# Calculated minimum direct gaps across crystals of two elements

Calculations with AM05 in VASP supplied the minimum direct gaps shown here for 11 crystals of two elements. All crystal structures had been relaxed with PBEsol before these calculations. Only the formula is needed for the mean atomic mass, so it is not a result of the calculations.

```
crystal  structure  minimum direct gap (eV)  mean atomic mass (u)
CdTe      wurtzite                      0.8                 120.0
AgCl     rock salt                      3.1                  71.7
SiC         P6_3mc                      3.2                  20.0
AgP2        P2_1/c                      0.7                  56.6
AlAs      wurtzite                      1.7                  51.0
SiO2        P3_221                      6.2                  20.0
NaH      rock salt                      4.6                  12.0
Ge3P4         P31c                      0.2                  48.8
Ge3N4       P6_3/m                      2.0                  39.1
In2O3         Pnma                      0.4                  55.5
ZrO2        P2_1/c                      3.7                  41.1
```

Values of minimum direct gap range from 0.2 eV for Ge3P4 up to 6.2 eV for SiO2. Sorting by minimum direct gap shows a tendency: the larger the minimum direct gap, the lower the mean atomic mass, with some departures.

AgCl and Ge3P4 run against this tendency: AgCl has the larger minimum direct gap of the two (3.1 eV against 0.2 eV), yet its mean atomic mass is higher (71.7 u against 48.8 u). The comparison of CdTe with In2O3 runs against the tendency too: minimum direct gap is 0.8 eV for CdTe and 0.4 eV for In2O3, so CdTe has the larger minimum direct gap, but mean atomic mass is 120.0 u for CdTe and 55.5 u for In2O3, which makes it higher for CdTe.